**Calculated density of states near the Fermi level and defect formation energy of point defects in crystals that contain silicon**

This table shows the density of states near the Fermi level and defect formation energy of 15 point defects in crystals that contain silicon. None of the values is measured: all were calculated in VASP 6.6.1 with r2SCAN.

| crystal | crystal structure | defect | DOS within 0.4 eV of the Fermi level (states/eV per atom) | defect formation energy (eV) |
|---|---|---|---|---|
| Ti3Co3Si2Ge | P-62m | Ti vacancy, cell of 26 atoms | 0.66 | 3.1 |
| Ti6AlSiC4 | P-6m2 | Al vacancy, cell of 47 atoms | 0.38 | 3.1 |
| TaW2Si6 | C2/m | Si vacancy (next to 5 Si and 5 W), cell of 26 atoms | 0.31 | 2.7 |
| W4Si7Ge | Amm2 | W vacancy (next to 3 Ge and 7 Si), cell of 35 atoms | 0.13 | 2.7 |
| Ba2SrSi6 | P-1 | Sr vacancy, cell of 35 atoms | 0.29 | 2.6 |
| Ti4Ni3IrSi4 | Pm | Ni vacancy (site 1 of 3), cell of 23 atoms | 0.63 | 2.6 |
| W2MoSi5Ge | Cm | Si vacancy (next to 3 Ge, 1 Mo, 2 Si and 4 W), cell of 26 atoms | 0.36 | 2.3 |
| TiMo2SiC4 | P3m1 | Mo vacancy (site 3 of 4), cell of 47 atoms | 0.33 | 2.2 |
| TaWMoSi6 | Cm | Ta-on-Si antisite (next to 3 Mo, 5 Si and 2 Ta), cell of 27 atoms | 0.21 | 2.0 |
| Si3Sn | C2 | Sn interstitial, cell of 33 atoms | 0.21 | 1.3 |
| Si5Ge3C2 | Cm | C vacancy (site 1 of 2), cell of 29 atoms | 0.16 | 1.3 |
| WMoSi2Ge2 | Amm2 | W-on-Mo antisite, cell of 36 atoms | 0.15 | 0.6 |
| Si5GeSn2 | R3m | Si-on-Ge antisite, cell of 32 atoms | 0.04 | 0.1 |
| Si4SnC | Imm2 | Si vacancy (site 2 of 4), cell of 29 atoms | 0.07 | 0.0 |
| Si2GeSnC2 | P3m1 | Si vacancy (next to 4 Ge), cell of 35 atoms | 0.10 | −0.6 |

If we compare the density of states near the Fermi level with the defect formation energy, we see a general tendency for a higher density of states near the Fermi level to come with a higher defect formation energy. The tendency is not without exceptions. Compare the Mo vacancy in TiMo2SiC4 with the W vacancy in W4Si7Ge: the density of states near the Fermi level of the Mo vacancy in TiMo2SiC4, 0.33 states/eV per atom, is higher than the 0.13 states/eV per atom of the W vacancy in W4Si7Ge, and yet the defect formation energy of the Mo vacancy in TiMo2SiC4, 2.2 eV, is lower than that of the W vacancy in W4Si7Ge, 2.7 eV. Among the crystals, 4 contain titanium. Their mean density of states near the Fermi level is 0.50 states/eV per atom, against 0.18 states/eV per atom for the other crystals. Here we consider neutral defects only, and the energies assume that atoms are exchanged with the pure elements.